Films with (001) faces and their calculated surface energy, mean nearest-neighbour distance and work function

PBEsol calculations with VASP were performed for 10 films with (001) faces, and the resulting surface energy, mean nearest-neighbour distance and work function are given in the table.

```
crystal        crystal structure    film  surface energy (J/m²)  mean nearest-neighbour distance (Å)  work function (eV)
ReSi(001)                  P2_13   9.5 Å                   2.69                                 2.44                 4.6
GeC(001)               rock salt   4.3 Å                   0.95                                 2.09                 4.7
CoSb2(001)                P2_1/c   5.8 Å                   0.90                                 2.43                 4.3
AlCoRu(001)                 Cmcm   4.2 Å                   2.08                                 2.42                 4.8
Ag(001)                      fcc   6.1 Å                   1.12                                 2.84                 4.5
In(001)                    I-43d   5.6 Å                   0.52                                 3.03                 4.0
Co(001)                      fcc   6.9 Å                   2.94                                 2.40                 4.7
NiGe(001)                   Pnma   8.6 Å                   1.67                                 2.33                 4.6
Cd(001)                   I4/mmm  10.1 Å                   0.92                                 2.97                 4.0
GaIn3Bi4(001)              I-42m   9.8 Å                   0.26                                 2.96                 4.4
```

A broad inverse correlation between work function and mean nearest-neighbour distance is observed, with a larger work function mostly going together with a smaller mean nearest-neighbour distance. An exception is provided by AlCoRu(001) and NiGe(001): AlCoRu(001) has the larger work function (4.8 eV against 4.6 eV), yet its mean nearest-neighbour distance is larger (2.42 Å against 2.33 Å).